The table below lists change in volume per atom, maximum gap near the Fermi level and distance to the site's neighbours for 10 point defects in crystals that contain zinc, all calculated with PBE in VASP.

| crystal | crystal structure | defect | change in volume (%) | max. gap near the Fermi level (eV) | mean distance to neighbours (Å) |
|---|---|---|---|---|---|
| Mg5ZnO6 | P31m | 6.67% Ga | 1.03 | 2.6 | 1.924 |
| Mg3ZnO4 | R-3m | 16.7% Al | 0.50 | 2.4 | 1.978 |
| ZnO | wurtzite | 25% Mg | -0.50 | 1.1 | 1.989 |
| MgZnO2 | Cm | 25% Li, −2% biaxial strain in the (10-10) plane | -0.96 | 2.1 | 1.993 |
| MgZn5O6 | Cm | Cu-doped, cell of 24 atoms | -0.15 | 0.4 | 2.012 |
| MgZn2O3 | Cm | In-doped, cell of 36 atoms | 2.44 | 1.2 | 2.117 |
| ZnSe | wurtzite | 5.56% Fe, +2% biaxial strain in the (0001) plane | -0.14 | 0.7 | 2.480 |
| Li4Zn4As3P | P-43m | 12.5% Ga | 1.97 | 0.3 | 2.596 |
| MgZn2HgTe4 | P-4m2 | Cu-doped, cell of 32 atoms | -0.98 | 0.6 | 2.614 |
| Mg2ZnCd3Te6 | C222 | 16.7% Sb | -0.23 | 1.0 | 2.780 |

The distance to the site's neighbours ranges from 1.924 Å for Mg5ZnO6 with 6.67% Ga to 2.780 Å for Mg2ZnCd3Te6 with 16.7% Sb. Crystals with a larger distance to the site's neighbours tend to have a smaller maximum gap near the Fermi level. Mg2ZnCd3Te6 with 16.7% Sb runs against this tendency: its distance to the site's neighbours of 2.780 Å is larger than that of Cu-doped MgZn5O6 (2.012 Å), yet its maximum gap near the Fermi level, 1.0 eV, is larger than the 0.4 eV of Cu-doped MgZn5O6. Split by whether they contain oxygen, the crystals give mean distances to the site's neighbours of 2.002 Å for the 6 that do and 2.617 Å for the others. Similar distance to the site's neighbours does not imply similar maximum gap near the Fermi level: Mg3ZnO4 with 16.7% Al (1.978 Å, 2.4 eV) and ZnO with 25% Mg (1.989 Å, 1.1 eV) show this.